Results for crystals that contain nitrogen: net spin moment per atom and Fermi velocity

This section reports calculated net spin moment per atom and Fermi velocity for 9 crystals that contain nitrogen. All values were obtained with LAK as implemented in VASP. All calculations were performed on structures that had been relaxed beforehand with PBEsol.

| crystal | structure | net moment per atom (μB) | mean Fermi velocity (×10⁵ m/s) |
|---|---|---|---|
| Mn2NF | R-3m | 1.795 | 2.25 |
| CrN | rock salt | 1.444 | 2.50 |
| Fe2NF | R-3m | 1.714 | 2.96 |
| TiCrCN | R3m | 0.624 | 4.03 |
| TiCrCN | P4/mmm | 0.574 | 4.74 |
| CrMoN2 | R-3m | 0.700 | 4.92 |
| ZrCrN2 | P-3m1 | 0.616 | 5.62 |
| HfVN2 | P4/mmm | 0.521 | 6.03 |
| ZrCrCN | P4/mmm | 0.627 | 6.35 |

Crystals with a higher Fermi velocity tend to have a smaller net spin moment per atom, although the relation is not strict. Not every pair follows the trend, however. ZrCrCN has a higher Fermi velocity than TiCrCN (P4/mmm), with 6.35 ×10⁵ m/s compared with 4.74 ×10⁵ m/s, but its net spin moment per atom of 0.627 μB is larger than the 0.574 μB of TiCrCN (P4/mmm). For the 6 crystals that contain chromium, the net spin moment per atom averages 0.764 μB. The corresponding figure for the other crystals is 1.343 μB.